Computed density and volume per atom for selected crystals of space group Pa-3

The values in the table were not taken from experiment but calculated with PET-MAD-S 1.6 in UPET: they gave the density and volume per atom of 11 crystals of space group Pa-3. The column for mean atomic mass did not come from the calculations. It was worked out from the formula.

```
crystal,density (g/cm³),mean atomic mass (u),volume per atom (Å³)
HgO2,9.38,77.5,13.73
GaAs,5.68,72.3,21.13
ZnS2,4.10,43.2,17.47
RuTe2,8.85,118.8,22.28
BaO2,4.91,56.4,19.10
CdP2,4.49,58.1,21.49
IrTe2,10.69,149.1,23.17
MgH2,1.60,8.8,9.13
HgS2,6.51,88.2,22.51
ZnSe2,5.93,74.4,20.83
ZnO2,5.57,32.5,9.67
```

Reading down the column, we found the highest density for IrTe2 (10.69 g/cm³) and the lowest density for MgH2 (1.60 g/cm³). When the crystals were compared by mean atomic mass and by density, a higher mean atomic mass was mostly matched by a higher density. Comparing CdP2 with ZnO2 gave a counterexample. The mean atomic mass of CdP2, 58.1 u, was higher than that of ZnO2, 32.5 u, whereas its density, 4.49 g/cm³, was lower than the 5.57 g/cm³ found for ZnO2. We found CdP2 to be less dense than ZnO2 even though its atoms were heavier. Its volume per atom was 21.49 Å³, compared with 9.67 Å³ for ZnO2. Because density is the mean atomic mass divided by this volume, the larger volume of CdP2 accounted for the result. The values ZnO2 5.57 g/cm³, ZnS2 4.10 g/cm³, ZnSe2 5.93 g/cm³ showed that the density did not simply rise or fall as one element was taken further down its group.